The entries of the following table give the elastic constant C44 and density of 7 crystals that contain ruthenium, as computed with GFN1-xTB in tblite 0.8.0.

| crystal | structure | C44 (GPa) | density (g/cm³) |
|---|---|---|---|
| NiRu7 | Im-3m | 31 | 10.82 |
| NbRu3O8 | R-3 | 44 | 7.35 |
| RuO2 | rutile | 73 | 6.98 |
| RuO2 | Pa-3 | 84 | 7.58 |
| NbRu11 | R32 | 132 | 11.69 |
| Ru11W | R32 | 134 | 12.53 |
| TaRu11 | R32 | 145 | 12.73 |

In these crystals, a higher elastic constant C44 generally goes along with a higher density. The trend does not hold for every pair. For RuO2 (rutile) the elastic constant C44 is 73 GPa, higher than the 31 GPa of NiRu7, but the density of RuO2 (rutile) is 6.98 g/cm³, which is lower than the 10.82 g/cm³ found for NiRu7.